### Table of mean nearest-neighbour distance and formation energy for crystals that contain gallium

For 10 crystals that contain gallium, the table shows the mean nearest-neighbour distance and formation energy. These were obtained from PBEsol calculations in VASP. The mean atomic mass follows directly from the formula. No calculation is needed for it.

| crystal | mean nearest-neighbour distance (Å) | formation energy (eV/atom) | mean atomic mass (u) |
|---|---|---|---|
| Ca2TaGaO6 (I4/m) | 2.0580 | -2.859 | 42.68 |
| Y3GaN4 (P-43m) | 2.1112 | -1.202 | 49.06 |
| Y2Sc2AlGaN6 (C2) | 2.1724 | -1.429 | 37.37 |
| AlGa3AsP3 (Amm2) | 2.3667 | -0.417 | 50.50 |
| Ga6Sb2AsP3 (P3m1) | 2.4172 | -0.228 | 69.14 |
| Ga2In2AsP3 (R3m) | 2.4356 | -0.240 | 67.12 |
| Al2Ga3Sb2As3 (R3m) | 2.4952 | -0.222 | 73.14 |
| CaAl2Ga2 (Imm2) | 2.6739 | -0.301 | 46.70 |
| GaAuTeSe (P4mm) | 2.6835 | -0.159 | 118.32 |
| AlGaInBiSb4 (Ama2) | 2.7436 | 0.061 | 113.44 |

Crystals with a higher formation energy mostly have a higher mean atomic mass as well. There are exceptions. Compare Y2Sc2AlGaN6 with Ca2TaGaO6. The formation energy is higher for Y2Sc2AlGaN6 (-1.429 eV/atom) than for Ca2TaGaO6 (-2.859 eV/atom). Still, the mean atomic mass of Y2Sc2AlGaN6 is lower, at 37.37 u against 42.68 u.

The formation energy averages -0.130 eV/atom over the 3 crystals that contain antimony. Over the rest it averages -0.944 eV/atom. Of all crystals in the table, AlGaInBiSb4 has the highest formation energy, at 0.061 eV/atom. The lowest formation energy belongs to Ca2TaGaO6, at -2.859 eV/atom.